# Crystals that contain cadmium: density and volume per atom

For 12 crystals that contain cadmium, the table gives the density and volume per atom as calculated in LAMMPS at the Stillinger-Weber level. The column for mean atomic mass comes from the formula, not from the calculations.

| crystal | structure | density (g/cm³) | volume per atom (Å³) | mean atomic mass (u) |
|---|---|---|---|---|
| Cd2Hg3Te4Se | Cm | 7.223 | 32.551 | 141.60 |
| ZnCd3HgTe5 | Cm | 6.299 | 32.723 | 124.12 |
| Cd3HgTe3S | Cm | 6.285 | 31.465 | 119.08 |
| ZnCd5Te6 | P3m1 | 5.854 | 32.931 | 116.09 |
| ZnCd5Te6 | R3 | 5.844 | 32.983 | 116.09 |
| Cd3Te2Se | I-4m2 | 5.844 | 31.796 | 111.90 |
| Cd2TeS | Pmn2_1 | 5.487 | 29.089 | 96.12 |
| ZnCd3Se2S2 | Fmm2 | 5.198 | 24.945 | 78.08 |
| Cd4TeS3 | Amm2 | 5.191 | 26.930 | 84.18 |
| Cd5SeS4 | Imm2 | 5.032 | 25.384 | 76.93 |
| ZnCd4SeS4 | Cm | 4.942 | 24.269 | 72.22 |
| Zn4CdSeS4 | Cm | 4.497 | 21.459 | 58.11 |

Crystals with a larger volume per atom mostly have a higher mean atomic mass as well. The tendency does not hold for ZnCd5Te6 (R3) and Cd2Hg3Te4Se. Although ZnCd5Te6 (R3) has a larger volume per atom (32.983 Å³ against 32.551 Å³), its mean atomic mass of 116.09 u is lower than the 141.60 u of Cd2Hg3Te4Se.